### Calculated Fermi velocity and density of states near the Fermi level of crystals that contain tungsten

The Fermi velocity and density of states near the Fermi level in this table were calculated for 15 crystals that contain tungsten with WC. The calculations were run in FLEUR MaX-R8.1. The crystal structures had been relaxed with PBEsol before these calculations. Unlike the other columns, the mean atomic mass comes from the formula alone and not from the calculations.

| crystal | mean Fermi velocity (×10⁵ m/s) | mean atomic mass (u) | DOS within 0.2 eV of the Fermi level (states/eV per atom) |
|---|---|---|---|
| TaW2Mo (P2/m) | 7.786 | 161.15 | 0.38 |
| TaWMo2 (Cmm2) | 7.106 | 139.17 | 0.44 |
| W2C (CdI2 type) | 6.898 | 126.56 | 0.47 |
| RuW3 (Cu3Au type) | 5.936 | 163.15 | 0.96 |
| IrW (CsCl type) | 4.452 | 188.03 | 1.61 |
| CoRu2W (P4/mmm) | 4.110 | 111.23 | 0.82 |
| WAs (I4_1md) | 4.083 | 129.38 | 0.64 |
| AgW (CsCl type) | 3.899 | 145.86 | 1.22 |
| VWN (R3m) | 3.459 | 82.93 | 0.62 |
| HfWB (P3m1) | 3.366 | 124.38 | 0.78 |
| WMoSi (P3m1) | 3.301 | 102.62 | 0.77 |
| TiCo2W (P4/mmm) | 2.996 | 87.39 | 0.99 |
| HfWC (P3m1) | 2.253 | 124.78 | 0.36 |
| TiWC (P3m1) | 2.193 | 81.24 | 0.34 |
| ZrWC (P3m1) | 2.112 | 95.69 | 0.56 |

The Fermi velocity is highest for TaW2Mo and lowest for ZrWC, with values of 7.786 ×10⁵ m/s and 2.112 ×10⁵ m/s. The mean atomic mass and the Fermi velocity tend to rise together: a higher mean atomic mass usually comes with a higher Fermi velocity. Not every pair follows the pattern. For HfWC and VWN, the mean atomic masses are 124.78 u and 82.93 u, so HfWC has the higher mean atomic mass, yet the Fermi velocities are 2.253 ×10⁵ m/s and 3.459 ×10⁵ m/s, and the Fermi velocity of HfWC is the lower one. The tendency is broken again by IrW and TaWMo2. With 188.03 u, the mean atomic mass of IrW is higher than the 139.17 u of TaWMo2, whereas its Fermi velocity is lower, at 4.452 ×10⁵ m/s compared with 7.106 ×10⁵ m/s. The Fermi velocity shows no steady rise or fall along TiWC 2.193 ×10⁵ m/s, ZrWC 2.112 ×10⁵ m/s, HfWC 2.253 ×10⁵ m/s, although only one element changes, moving down its group. A similar mean atomic mass does not mean a similar Fermi velocity here: W2C and HfWB have mean atomic masses of 126.56 u and 124.38 u, but Fermi velocities of 6.898 ×10⁵ m/s and 3.366 ×10⁵ m/s.